# Minimum direct gap, volume per atom and formation energy computed for crystals that contain oxygen

For 9 crystals that contain oxygen, minimum direct gap, volume per atom and formation energy were calculated with RPBE using SIESTA 5.4.2 and are tabulated below.

```
crystal,structure,minimum direct gap (eV),volume per atom (Å³),formation energy (eV/atom)
SiGeO4,I4_1md,2.13,9.20,-1.75
TaIrO4,P2_1/c,0.40,11.79,-1.78
La3Si2N3O4,Immm,1.44,12.40,-2.08
MgZnO2,Pmc2_1,2.10,12.77,-1.98
MgO,wurtzite,3.19,12.81,-2.59
Ba2TiSnO6,Fm-3m,2.28,14.31,-2.52
SiO2,I-42d,6.24,14.72,-2.60
Y2HfSiO7,Cm,4.93,15.15,-3.26
GeO2,I-42d,3.71,16.94,-1.40
```

In most cases a crystal with a larger minimum direct gap also has a larger volume per atom. The trend does not hold for SiGeO4 and La3Si2N3O4. SiGeO4 has the larger minimum direct gap, 2.13 eV against 1.44 eV, but its volume per atom is smaller, 9.20 Å³ against 12.40 Å³. Although SiGeO4 and MgZnO2 have almost equal minimum direct gap (2.13 eV, 2.10 eV), the volume per atom is 9.20 Å³ for SiGeO4 and 12.77 Å³ for MgZnO2. At 16.94 Å³, the volume per atom of GeO2 is the largest volume per atom in the table. At 9.20 Å³, that of SiGeO4 is the smallest volume per atom.